Here are 9 point defects in crystals that contain silicon with their distance to the site's neighbours, density of states near the Fermi level and change in volume per atom. These values come from PBE+D3(BJ) calculations run in CP2K 2026.2.

| crystal | crystal structure | defect | mean distance to neighbours (Å) | DOS within 0.4 eV of the Fermi level (states/eV per atom) | change in volume (%) |
|---|---|---|---|---|---|
| SiSn9 | R3m | 11.1% Al | 2.6590 | 0.26 | −3.95 |
| Si2GeC | P3m1 | 25% Ga | 2.0811 | 0.13 | 2.10 |
| Si2Ge2Sn | R3m | 25% Ga | 2.4821 | 0.19 | −0.30 |
| Si3Ge4Sn3C2 | Pmm2 | 25% As | 2.5412 | 0.26 | 0.85 |
| Si3GeC2 | P3m1 | Bi-doped, cell of 24 atoms | 2.3460 | 0.16 | 2.70 |
| Si2Ge3C | P3m1 | Sb-doped, cell of 24 atoms | 2.5755 | 0.14 | 3.35 |
| SiC | I4/mmm | B-doped, +2% biaxial strain in the (001) plane, cell of 32 atoms | 2.0588 | 0.16 | 0.72 |
| SiSn2Pb | Pmm2 | 25% In | 2.7315 | 0.20 | −1.97 |
| SnGeSiC | R3m | Sb-doped, cell of 28 atoms | 2.3336 | 0.13 | 0.92 |

- As a rough rule, crystals with a larger change in volume per atom here tend to have a lower density of states near the Fermi level, though not in every case.
- Compare Si3Ge4Sn3C2 with 25% As with Si2Ge2Sn with 25% Ga. Although Si3Ge4Sn3C2 with 25% As has the larger change in volume per atom, 0.85 % against −0.30 %, its density of states near the Fermi level of 0.26 states/eV per atom is higher than that of Si2Ge2Sn with 25% Ga, 0.19 states/eV per atom.
- Among the 5 crystals that contain tin, the mean density of states near the Fermi level is 0.21 states/eV per atom. The remaining crystals give 0.15 states/eV per atom.